## Crystals that contain molybdenum: density and density of states near the Fermi level

Here are 13 crystals that contain molybdenum with their density and density of states near the Fermi level. The values come from SCAN calculations run in VASP. The mean atomic mass is taken from the formula, not from any of the calculations.

```
crystal    structure  density (g/cm³)  DOS within 0.2 eV of the Fermi level (states/eV per atom)  mean atomic mass (u)
MoP          WC type            7.367                                                        0.4                    63
VMoC2           R-3m            7.394                                                        0.5                    43
La2WMoN6        Pmm2            7.836                                                        0.1                    64
NbMoCN          Pmm2            8.334                                                        0.1                    54
MoN            P-62m            8.472                                                        0.8                    55
MoN        NiAs type            9.101                                                        0.8                    55
WMoSi2Ge2         Cm            9.464                                                        0.1                    80
CoMo       CsCl type            9.582                                                        0.8                    77
Mo3Ge          Pm-3n           10.021                                                        0.5                    90
Nb2W2Mo       I4/mmm           13.154                                                        0.5                   130
Ta2Mo3          C2/m           13.264                                                        0.5                   130
TiRe2Mo      Heusler           14.438                                                        0.3                   129
W2Mo          I4/mmm           16.561                                                        0.5                   155
```

Broadly, the crystals with a higher mean atomic mass are the ones with a higher density, though there are exceptions. MoP doesn't fit that tendency. Its mean atomic mass is higher than that of NbMoCN (63 u against 54 u), yet its density is lower (7.367 g/cm³ against 8.334 g/cm³).

For MoP the atoms are heavier than for NbMoCN, but the volume per atom is larger as well (14.30 Å³ against 10.70 Å³). Density is the ratio of mass to volume, and here the volume wins, so MoP ends up less dense. Averaged over the 4 crystals that contain nitrogen, the density is 8.436 g/cm³, compared with 11.249 g/cm³ for the others. These results don't settle whether all of the crystals can be made. Some are known only from calculations.